We calculated the maximum atomic spin moment, degree of spin polarisation near the Fermi level and density of states near the Fermi level of 13 crystals of two elements with RPBE. The runs were done in GPAW 26.7.0. The table shows the results. Relaxation of the structures was done earlier, with PBEsol.

```
crystal            max. spin moment of an atom (μB)  degree of spin polarisation (%)  DOS within 0.2 eV of the Fermi level (states/eV per atom)
Al4Mo (Immm)                                    0.4                                3                                                       0.45
MnSe (NiAs type)                                3.6                                3                                                       0.71
In4Mo (Immm)                                    1.1                                4                                                       0.50
CoIr2 (CdI2 type)                               1.5                               16                                                       1.06
Co2Ir (CdI2 type)                               1.7                               18                                                       1.29
VGe3 (Pm-3n)                                    1.4                               34                                                       0.55
Fe3Sn (Fm-3m)                                   2.5                               36                                                       0.83
CrP2 (P6/mmm)                                   2.1                               41                                                       0.92
CrB2 (P6/mmm)                                   0.8                               58                                                       0.88
CoCu (Pmmn)                                     1.6                               60                                                       0.87
CoPd (WC type)                                  2.0                               73                                                       0.99
FeB (Pnma)                                      1.2                               75                                                       0.77
CeTe (rock salt)                                0.8                               77                                                       3.93
```

Knowing the maximum atomic spin moment does not help to predict the density of states near the Fermi level in this set. The maximum atomic spin moment is largest for MnSe (3.6 μB) and smallest for Al4Mo (0.4 μB).